### Computed volume per atom, density of states near the Fermi level and formation energy for crystals of space group I4/mmm

I calculated the volume per atom, density of states near the Fermi level and formation energy of 8 crystals of space group I4/mmm with r2SCAN, running VASP 6.6.1, and set out the values in the table below. I have included the mean atomic mass for reference. It is taken from the formula, not computed.

```
crystal,volume per atom (Å³),DOS within 0.2 eV of the Fermi level (states/eV per atom),mean atomic mass (u),formation energy (eV/atom)
Cd4Ag5,18.74,0.27,109.89,-0.048
La2AsO2,21.43,0.22,76.95,-2.963
SrPd2Sb2,23.81,0.36,108.80,-0.823
HfTi2C3,11.02,0.12,51.71,-1.038
Pd2Si,15.36,0.39,80.31,-0.627
AlCuPd2,13.60,0.23,75.84,-0.649
Nb3Pd4,16.30,0.74,100.63,-0.339
Al3Ru2,13.54,0.24,56.62,-0.778
```

- By and large, mean atomic mass and volume per atom move in the same direction in this table.
- A counterexample: Nb3Pd4 (mean atomic mass 100.63 u, volume per atom 16.30 Å³) and La2AsO2 (mean atomic mass 76.95 u, volume per atom 21.43 Å³). The mean atomic mass of Nb3Pd4 is higher, yet its volume per atom is smaller.
- Similar mean atomic masses do not imply similar volumes per atom, as La2AsO2 and AlCuPd2 show: 76.95 u and 75.84 u in mean atomic mass, but 21.43 Å³ and 13.60 Å³ in volume per atom.